The data cover 9 point defects in crystals that contain oxygen. For each one the table gives the density of states near the Fermi level and distance to the site's neighbours. We calculated them with PBEsol, using GPAW.

<table>
<tr><th>crystal</th><th>crystal structure</th><th>defect</th><th>DOS within 0.4 eV of the Fermi level (states/eV per atom)</th><th>mean distance to neighbours (Å)</th></tr>
<tr><td>VMoO5</td><td>P4/n</td><td>10% N</td><td>0.1</td><td>1.5820</td></tr>
<tr><td>TiFeO3</td><td>R-3</td><td>25% Mn</td><td>0.4</td><td>1.9428</td></tr>
<tr><td>BaSrNb2O6</td><td>P4/mmm</td><td>8.33% N</td><td>0.2</td><td>1.9760</td></tr>
<tr><td>CdCuO2</td><td>P3m1</td><td>25% Fe</td><td>0.6</td><td>1.9890</td></tr>
<tr><td>Al2CuO4</td><td>spinel</td><td>Au-doped, cell of 28 atoms</td><td>0.5</td><td>2.1095</td></tr>
<tr><td>KNb4O5F</td><td>P4/mmm</td><td>20% B</td><td>0.4</td><td>2.1140</td></tr>
<tr><td>Fe2TeO6</td><td>P4_2/mnm</td><td>8.33% P</td><td>0.5</td><td>2.1795</td></tr>
<tr><td>VO2</td><td>P4_2/mnm</td><td>Bi-doped, cell of 24 atoms</td><td>0.5</td><td>2.2245</td></tr>
<tr><td>VClO</td><td>–</td><td>25% Se, sheet</td><td>0.7</td><td>2.3394</td></tr>
</table>

The density of states near the Fermi level is highest for VClO with 25% Se and lowest for VMoO5 with 10% N. The values are 0.7 states/eV per atom and 0.1 states/eV per atom. Sorting by distance to the site's neighbours roughly sorts by density of states near the Fermi level too. Crystals with a larger distance to the site's neighbours mostly have a higher density of states near the Fermi level. The trend does not hold for KNb4O5F with 20% B and CdCuO2 with 25% Fe. Distance to the site's neighbours: 2.1140 Å for KNb4O5F with 20% B, 1.9890 Å for CdCuO2 with 25% Fe. Density of states near the Fermi level: 0.4 states/eV per atom for KNb4O5F with 20% B, 0.6 states/eV per atom for CdCuO2 with 25% Fe. So KNb4O5F with 20% B has the larger distance to the site's neighbours, but its density of states near the Fermi level is lower. The distance to the site's neighbours is almost equal for BaSrNb2O6 with 8.33% N and CdCuO2 with 25% Fe, at 1.9760 Å and 1.9890 Å. The density of states near the Fermi level is not: 0.2 states/eV per atom for BaSrNb2O6 with 8.33% N, 0.6 states/eV per atom for CdCuO2 with 25% Fe.